Crystals that contain silicon: volume per atom and density

This section collects volume per atom and density for 11 crystals that contain silicon. All values are my own PET-MAD-S 1.6 results from UPET 0.3.1.

| crystal | volume per atom (Å³) | density (g/cm³) |
|---|---|---|
| Ge2SiN4 (Cc) | 10.6 | 5.12 |
| Si3GeC4 (P3m1) | 10.8 | 3.96 |
| VIrSi2 (Pmc2_1) | 13.3 | 9.38 |
| NiPdPt2Si4 (Pm) | 14.3 | 9.72 |
| ZrHfTi2Ir4Si4 (Pm) | 15.2 | 11.34 |
| Nb8Ni2SiSn (P422) | 16.9 | 8.25 |
| SiO2 (P6_522) | 18.0 | 1.85 |
| Au4SiPbP4 (Amm2) | 20.3 | 9.36 |
| Si3As3N (P6_3/m) | 20.5 | 3.74 |
| BaTlSiH (P3m1) | 24.2 | 6.35 |
| Si6SnPb9 (P3m1) | 32.4 | 6.90 |

There is no evident tendency linking volume per atom and density among these entries. I compute density as the mean atomic mass over the volume per atom. For a mass in u and a volume in Å³, the factor 1.6605 converts the result to g/cm³. The density is highest for ZrHfTi2Ir4Si4 and lowest for SiO2.